Table entries give the formation energies for 8 crystals of two elements. These values come from PBE+D3(BJ) calculations carried out in the unnamed plane-wave code. Mean atomic masses are taken from the formula of each crystal.

| crystal | structure | mean atomic mass (u) | formation energy (eV/atom) |
|---|---|---|---|
| KF | CsCl type | 29 | -2.730 |
| SrO | zinc blende | 52 | -2.662 |
| SbO2 | C2/c | 51 | -1.395 |
| RhAl | CsCl type | 65 | -1.117 |
| IrAl | CsCl type | 110 | -0.965 |
| Sr2Sb | I4/mmm | 99 | -0.893 |
| SnS | Cmcm | 75 | -0.514 |
| Rh2Ge | Pnma | 93 | -0.507 |

A higher mean atomic mass usually goes together with a higher formation energy in this table. IrAl and SnS run against this tendency. IrAl has the higher mean atomic mass (110 u against 75 u), yet its formation energy is lower (-0.965 eV/atom against -0.514 eV/atom).